**Results on maximum shift of a host atom and defect formation energy for carbon interstitials**

Listed here are 9 carbon interstitials with their maximum shift of a host atom and defect formation energy, each obtained from a PET-MAD-S 1.6 calculation in UPET.

```
crystal  crystal structure                            defect  max. shift of a host atom (Å)  defect formation energy (eV)
Si4GeC3               Amm2  C interstitial, cell of 49 atoms                            0.9                          3.26
W2C                   Pbcn  C interstitial, cell of 25 atoms                            0.2                          1.47
TaWB2                 R-3m  C interstitial, cell of 29 atoms                            0.4                          1.98
TiAl2             I4_1/amd  C interstitial, cell of 25 atoms                            0.1                          0.08
TaNbCN                 R3m  C interstitial, cell of 29 atoms                            0.8                          3.94
Nb2AlC            P6_3/mmc  C interstitial, cell of 33 atoms                            0.2                          0.62
TaGe2               P6_222  C interstitial, cell of 28 atoms                            0.3                          3.33
Ir                     fcc  C interstitial, cell of 28 atoms                            0.1                          2.53
TaSiC2              P6_3mc  C interstitial, cell of 33 atoms                            0.4                          3.01
```

Taking the 5 crystals that contain carbon separately, their mean maximum shift of a host atom is 0.5 Å, and that of the others 0.2 Å. With some exceptions, the crystals whose maximum shift of a host atom is larger also show a higher defect formation energy. For the C interstitial in W2C and the C interstitial in Ir, things go the other way: the C interstitial in W2C leads in maximum shift of a host atom with 0.2 Å against 0.1 Å, but its defect formation energy is lower, at 1.47 eV compared with 2.53 eV. In these results, defects are neutral and energies refer to atoms exchanged with the pure elements.